### Calculated density, formation energy and mean nearest-neighbour distance for crystals that contain antimony

For 8 crystals that contain antimony I calculated the density, formation energy and mean nearest-neighbour distance with PBEsol, using the unnamed code, and collected the results below.

| crystal | density (g/cm³) | formation energy (eV/atom) | mean nearest-neighbour distance (Å) |
|---|---|---|---|
| Ba2SrPt3Sb3 (R32) | 8.64 | -0.92 | 2.907 |
| NaLuRhSb (P4_222) | 8.61 | -0.38 | 2.879 |
| Al3In2Sb5 (R3m) | 4.89 | -0.09 | 2.692 |
| Ga6SbAs4P (P3m1) | 5.20 | -0.26 | 2.447 |
| Ni2SbAs (Cm) | 8.49 | -0.30 | 2.403 |
| Ga2InB2Sb5 (R3m) | 5.85 | 0.29 | 2.442 |
| AlGa6In5Sb9As3 (Cm) | 5.49 | -0.13 | 2.610 |
| InAlSb2 (Pmc2_1) | 5.05 | -0.08 | 2.700 |

Crystals with a higher density mostly have a lower formation energy, though not in every case. Ga2InB2Sb5 and Al3In2Sb5 go against this. Ga2InB2Sb5 has the higher density of the two (5.85 g/cm³ against 4.89 g/cm³), yet its formation energy is higher: 0.29 eV/atom against -0.09 eV/atom. Of all the crystals here, Ba2SrPt3Sb3 has the lowest formation energy, -0.92 eV/atom, and Ga2InB2Sb5 the highest, 0.29 eV/atom.